### Maximum gap near the Fermi level and substitution energy for a set of germanium-doped crystals that contain phosphorus

The table lists maximum gap near the Fermi level and substitution energy for 8 germanium-doped crystals that contain phosphorus. All values were calculated with PBE in Quantum ESPRESSO.

| crystal | crystal structure | defect | max. gap near the Fermi level (eV) | substitution energy (eV) |
|---|---|---|---|---|
| LiPF6 | R-3 | Ge-doped, +3% biaxial strain in the (0001) plane, cell of 32 atoms | 6.71 | 4.1 |
| GaIn2P3 | P3m1 | Ge-doped, cell of 24 atoms | 0.35 | 0.9 |
| GaP | I-4m2 | Ge-doped, +2.4% biaxial strain in the (001) plane, cell of 32 atoms | 1.02 | 1.5 |
| AlInAsP | P3m1 | Ge-doped, cell of 36 atoms | 0.63 | 1.4 |
| Ga2InAsP2 | I-4m2 | Ge-doped, cell of 30 atoms | 0.46 | 1.4 |
| Al2Ga3P5 | R3m | Ge-doped, cell of 30 atoms | 1.23 | 2.2 |
| Ca3PCl3 | Pm-3m | Ge-doped, cell of 28 atoms | 1.25 | 2.8 |
| Ga2InP3 | Cm | Ge-doped, −3.6% biaxial strain in the (11-20) plane, cell of 24 atoms | 0.44 | 1.5 |

The substitution energy ranges from 0.9 eV for Ge-doped GaIn2P3 to 4.1 eV for Ge-doped LiPF6. On the whole, the maximum gap near the Fermi level follows the substitution energy upward. One exception involves Ge-doped Ga2InP3 and Ge-doped AlInAsP. Of the two, Ge-doped Ga2InP3 has the higher substitution energy, 1.5 eV to 1.4 eV. Its maximum gap near the Fermi level, at 0.44 eV, is smaller than the 0.63 eV of Ge-doped AlInAsP. Averaged over the 4 crystals that contain indium, the substitution energy is 1.3 eV. The remaining crystals give 2.6 eV.

Defects here are neutral. Atoms added or removed are exchanged with the pure elements.